**Comparing crystals that contain lead by Fermi velocity and volume per atom**

None of the numbers below were measured. The Fermi velocity and volume per atom of these 10 crystals that contain lead were calculated with PBEsol in VASP. The average atomic mass comes from the chemical formula rather than from the calculations.

| crystal | mean atomic mass (u) | mean Fermi velocity (×10⁵ m/s) | volume per atom (Å³) |
|---|---|---|---|
| RhPb (R-3m) | 155.06 | 6.4 | 19.119 |
| GeSnPbC (Pmm2) | 102.64 | 6.4 | 23.179 |
| ZnPbTeS (P4/mmm) | 108.06 | 5.6 | 24.780 |
| AgPb3 (I4/mmm) | 182.37 | 10.0 | 26.594 |
| MgPb3 (Cu3Au type) | 161.48 | 7.6 | 27.937 |
| PbSb (P6/mmm) | 164.48 | 13.1 | 29.486 |
| SrMg2Pb (P4/mmm) | 85.86 | 6.4 | 29.557 |
| PbBi (P4/mmm) | 208.09 | 11.5 | 30.429 |
| In2Pb (antifluorite) | 145.61 | 7.6 | 31.760 |
| SiSn2Pb (R3m) | 118.18 | 6.1 | 32.593 |

- Here Fermi velocity and mean atomic mass go hand in hand. Where the Fermi velocity is higher, the mean atomic mass is usually higher too.
- GeSnPbC and SiSn2Pb go against this trend. GeSnPbC has the higher Fermi velocity (6.4 ×10⁵ m/s against 6.1 ×10⁵ m/s), yet its mean atomic mass is lower, at 102.64 u against 118.18 u.
- PbSb has the highest Fermi velocity in the table, at 13.1 ×10⁵ m/s, and ZnPbTeS the lowest, at 5.6 ×10⁵ m/s.